I calculated the band gap and net spin moment per atom of 10 crystals that contain oxygen with PBE, using GPAW, and collect the results in the table below. Before these calculations, I had relaxed all structures with r2SCAN. The mean atomic mass is given for reference and comes from the chemical formula, not from any calculation.

```
crystal	structure	mean atomic mass (u)	band gap (eV)	net moment per atom (μB)
TaFeO4	Cmcm	50.13	0.0	0.8
TaVFe2O8	Amm2	39.30	0.0	0.8
VFeO4	Cmcm	28.46	0.0	0.8
CuH4Cl2O2	C2/m	18.94	0.2	0.1
SrTi2B2O7	R32	26.41	0.3	0.2
CoH4Cl2O2	C2/m	18.43	0.4	0.3
TiNiO3	R3c	30.91	1.2	0.0
HfNiO3	R3c	57.04	1.4	0.0
MnZnC2O6	R-3	24.03	2.2	0.5
MnAl2O4	spinel	24.70	2.4	0.0
```

The mean net spin moment per atom is 0.8 μB among the 3 crystals that contain iron and 0.2 μB among those that do not. As a rule, though not without exception, a crystal with a larger band gap has a smaller net spin moment per atom here. An exception is MnZnC2O6: its band gap of 2.2 eV is larger than that of CuH4Cl2O2 (0.2 eV), but its net spin moment per atom is larger, 0.5 μB compared with 0.1 μB.